All 10 point defects in crystals that contain zinc in the table were calculated in SevenNet with SevenNet-0, and the change in volume per atom and distance to the site's neighbours given are the resulting values.

\begin{tabular}{lrrrr}
\hline
crystal & crystal structure & defect & change in volume (\%) & mean distance to neighbours (Å) \\
\hline
TiZn2Pd & P4/mmm & 25\% In & 6.6 & 2.9468 \\
Mg3ZnSi4N8 & P1 & 12.5\% O & 3.8 & 1.8141 \\
ZnBe3O4 & Amm2 & F-doped, cell of 32 atoms & 2.5 & 2.0905 \\
Ca3Zn2Cu2P4 & P-3m1 & Si-doped, cell of 33 atoms & 0.7 & 2.3443 \\
La2Zn2SbAsO2 & P4mm & 25\% Ga & 0.7 & 2.8246 \\
MgZn3O4 & P3m1 & N-doped, cell of 32 atoms & 0.4 & 1.9960 \\
ZnCd5SeS5 & P3m1 & In-doped, cell of 48 atoms & 0.2 & 2.5271 \\
ZnSe & wurtzite & Pd-doped, cell of 36 atoms & 0.0 & 2.4806 \\
MgZn2Te3 & P3m1 & Ag-doped, cell of 24 atoms & -0.1 & 2.7674 \\
MgZnTe2 & P3m1 & 5.56\% As & -0.8 & 2.5339 \\
\hline
\end{tabular}

Set against each other, the distance to the site's neighbours and the change in volume per atom of these crystals show no clear connection.